Listed here are the density, volume per atom and formation energy of 10 crystals of three elements, as obtained from LDA calculations run in SIESTA. Mind that the mean atomic mass is not calculated here. It is fixed by the chemical formula.

| crystal | structure | density (g/cm³) | volume per atom (Å³) | formation energy (eV/atom) | mean atomic mass (u) |
|---|---|---|---|---|---|
| ZrWO5 | Pm | 6.43 | 13.09 | -3.0982 | 50.7 |
| Zr3TiN2 | Imma | 6.63 | 14.59 | -1.6710 | 58.3 |
| ZnSn3O4 | P-1 | 6.06 | 16.63 | -1.4401 | 60.7 |
| Ti2SeS3 | P3m1 | 4.08 | 18.36 | -1.4079 | 45.1 |
| TaWS4 | Cm | 7.87 | 17.35 | -1.2243 | 82.2 |
| BaMg2As2 | P-3m1 | 4.30 | 25.95 | -1.0364 | 67.2 |
| ZnCdTe2 | Pmc2_1 | 5.91 | 30.41 | -0.2565 | 108.2 |
| Ga2Ge2Te5 | R3m | 6.60 | 25.81 | -0.1784 | 102.5 |
| Ga2In3Sb5 | R3m | 5.76 | 31.51 | -0.0853 | 109.3 |
| InAu2N | P4/mmm | 10.03 | 21.65 | 0.6634 | 130.7 |

On the whole, a larger volume per atom goes together with a higher formation energy in this table. The tendency does not hold for ZnCdTe2 and InAu2N. With 30.41 Å³ against 21.65 Å³, ZnCdTe2 has the larger volume per atom, but with -0.2565 eV/atom against 0.6634 eV/atom, its formation energy is lower.

Volumes from LDA are usually a little smaller than measured ones, which makes the densities slightly too high.